**Calculated density, mean nearest-neighbour distance and minimum direct gap of crystals that contain magnesium**

For 8 crystals that contain magnesium, the density, mean nearest-neighbour distance and minimum direct gap were calculated with LAK, using VASP, and are collected in the table that follows. It should be kept in mind that the mean atomic mass follows from the formula alone and is not a computed result. Calculations of this kind leave open whether every one of these crystals can be made, and some of them exist only on paper.

```json
[
  {"crystal": "MgAl2C2", "structure": "P-3m1", "density (g/cm³)": 3.00, "mean atomic mass (u)": 20.46, "mean nearest-neighbour distance (Å)": 2.100, "minimum direct gap (eV)": 3.678},
  {"crystal": "Mg3CdSeS3", "structure": "Amm2", "density (g/cm³)": 3.05, "mean atomic mass (u)": 45.06, "mean nearest-neighbour distance (Å)": 2.493, "minimum direct gap (eV)": 2.784},
  {"crystal": "MgScS2I", "structure": "I-4m2", "density (g/cm³)": 3.16, "mean atomic mass (u)": 52.06, "mean nearest-neighbour distance (Å)": 2.573, "minimum direct gap (eV)": 2.601},
  {"crystal": "KMgF3", "structure": "cubic perovskite", "density (g/cm³)": 3.22, "mean atomic mass (u)": 24.08, "mean nearest-neighbour distance (Å)": 2.145, "minimum direct gap (eV)": 8.659},
  {"crystal": "MgTiO3", "structure": "R-3", "density (g/cm³)": 3.84, "mean atomic mass (u)": 24.03, "mean nearest-neighbour distance (Å)": 1.919, "minimum direct gap (eV)": 4.053},
  {"crystal": "Mg3CdO4", "structure": "Pm-3m", "density (g/cm³)": 4.79, "mean atomic mass (u)": 31.17, "mean nearest-neighbour distance (Å)": 2.211, "minimum direct gap (eV)": 4.019},
  {"crystal": "MgAg2C2O6", "structure": "R-3", "density (g/cm³)": 4.80, "mean atomic mass (u)": 32.73, "mean nearest-neighbour distance (Å)": 1.571, "minimum direct gap (eV)": 2.294},
  {"crystal": "Sr2MgTeO6", "structure": "Fm-3m", "density (g/cm³)": 5.59, "mean atomic mass (u)": 42.31, "mean nearest-neighbour distance (Å)": 2.111, "minimum direct gap (eV)": 3.581}
]
```

In most cases, the crystals whose minimum direct gap is larger are those whose mean atomic mass is lower. The tendency does not hold in every case. Compare Mg3CdSeS3 and MgAg2C2O6: the former has the larger minimum direct gap (2.784 eV against 2.294 eV), but its mean atomic mass is higher (45.06 u against 32.73 u). The minimum direct gap is largest for KMgF3, which reaches 8.659 eV, and smallest for MgAg2C2O6, which has 2.294 eV.